The table below lists the maximum shift of a host atom, maximum gap near the Fermi level and defect formation energy of 10 point defects in crystals that contain carbon, all calculated with PBEsol in GPAW.

```
crystal	crystal structure	defect	max. shift of a host atom (Å)	max. gap near the Fermi level (eV)	defect formation energy (eV)
HfSiC2	R3m	Si-on-Hf antisite, cell of 28 atoms	0.22	1.221	0.0
TiSiC2	P3m1	Ti interstitial, cell of 37 atoms	0.54	0.968	1.7
SiGe3C4	Cm	Ge-on-C antisite (site 2 of 4), cell of 32 atoms	0.31	0.947	3.7
VAlC2	R3m	H interstitial, cell of 29 atoms	0.17	0.925	0.1
GeC	–	Ge vacancy, sheet, cell of 31 atoms	0.06	0.920	9.8
ZrSiC2	R3m	C-on-Si antisite, cell of 28 atoms	0.27	0.816	5.0
VInC2	R3m	V vacancy, cell of 27 atoms	3.03	0.638	3.2
Ga2CS	Cm	Ga interstitial, +3.6% biaxial strain in the (10-10) plane, cell of 33 atoms	0.21	0.443	2.7
Si5Ge2C3	C2	C-on-Ge antisite, cell of 30 atoms	0.35	0.442	0.1
SiC	P6_3mc	Si-on-C antisite (site 1 of 2), cell of 32 atoms	0.29	0.402	5.2
```

The defect formation energy does not follow the maximum shift of a host atom in any evident way here. Across the table, the maximum shift of a host atom ranges from 0.06 Å for the Ge vacancy in GeC to 3.03 Å for the V vacancy in VInC2.